This table holds calculated lattice parameter b, band gap, mean nearest-neighbour distance and lattice parameter c for 7 crystals of space group P2/c. The method was optB88-vdW, run in CP2K.

| crystal | b (Å) | band gap (eV) | mean nearest-neighbour distance (Å) | c (Å) |
|---|---|---|---|---|
| ZnWO4 | 5.770 | 3.0 | 1.88 | 4.954 |
| TiCl4 | 7.162 | 2.3 | 2.26 | 5.903 |
| SnCl4 | 7.262 | 1.9 | 2.43 | 6.224 |
| HfCl4 | 7.309 | 3.8 | 2.38 | 6.171 |
| ZrCl4 | 7.346 | 3.4 | 2.40 | 6.187 |
| SrCaN | 7.431 | 0.0 | 2.47 | 6.409 |
| ZrI4 | 8.506 | 1.7 | 2.80 | 7.122 |

The lattice parameter c ranges from 4.954 Å for ZnWO4 to 7.122 Å for ZrI4. Every crystal has the same rank in mean nearest-neighbour distance as in lattice parameter c. Going down a group changes one element in TiCl4 5.903 Å, ZrCl4 6.187 Å, HfCl4 6.171 Å. The lattice parameter c changes direction along the way.